# Worked example with crystals of four elements and their density of states near the Fermi level and Fermi velocity

In this example we computed the density of states near the Fermi level and Fermi velocity of 7 crystals of four elements. Every calculation used revTPSS and was run in VASP. As a first step, done beforehand, the crystal structures had been relaxed with PBEsol.

| crystal | DOS within 0.2 eV of the Fermi level (states/eV per atom) | mean Fermi velocity (×10⁵ m/s) |
|---|---|---|
| ZrHfCN (R3m) | 0.235 | 8.701 |
| PdPtPbSb (P3m1) | 0.448 | 7.626 |
| TiNbCN (R3m) | 0.331 | 6.514 |
| RuPbAsP (P3m1) | 0.543 | 5.262 |
| TaVCN (R3m) | 0.421 | 4.747 |
| MnPbAsP (P3m1) | 0.724 | 3.772 |
| MnCoNiGe (F-43m) | 0.837 | 3.048 |

Next we compared the density of states near the Fermi level with the Fermi velocity. Crystals with a higher density of states near the Fermi level mostly had a lower Fermi velocity, though not in every case. Not all crystals followed this. Compared with TiNbCN, PdPtPbSb had a higher density of states near the Fermi level, 0.448 states/eV per atom against 0.331 states/eV per atom, and still a higher Fermi velocity, 7.626 ×10⁵ m/s against 6.514 ×10⁵ m/s. It was also useful to average by group. For the 3 crystals that contain carbon, the mean density of states near the Fermi level came to 0.329 states/eV per atom, compared with 0.638 states/eV per atom for the remaining crystals.